The table below lists the formation energy, volume per atom and density of 8 crystals of space group Fm-3m, as calculated with SevenNet-0 in SevenNet. The mean atomic mass is not a result of the calculations but follows directly from the chemical formula.

| crystal | formation energy (eV/atom) | volume per atom (Å³) | mean atomic mass (u) | density (g/cm³) |
|---|---|---|---|---|
| K3LaI6 | −1.562 | 54.5 | 102 | 3.1 |
| Rb2HfI6 | −1.367 | 45.8 | 123 | 4.5 |
| Rb3PBr6 | −1.205 | 39.3 | 77 | 3.2 |
| Tl3PBr6 | −0.643 | 35.9 | 112 | 5.2 |
| KSbF6 | −2.544 | 23.7 | 34 | 2.4 |
| Ag3W | 0.818 | 17.3 | 127 | 12.2 |
| HfVIr6 | −0.587 | 14.9 | 173 | 19.2 |
| Fe3Sn | 0.081 | 13.7 | 72 | 8.6 |

At one end of the range lies Ag3W, whose formation energy of 0.818 eV/atom is the highest in the table. At the other end lies KSbF6, with −2.544 eV/atom. The formation energy and the density are seen to rise together in most cases, so that crystals with a higher formation energy tend to show a higher density. An exception to this is found in Rb3PBr6 and Rb2HfI6. The formation energy of Rb3PBr6 is higher (−1.205 eV/atom against −1.367 eV/atom), yet its density is lower, at 3.2 g/cm³ compared with 4.5 g/cm³.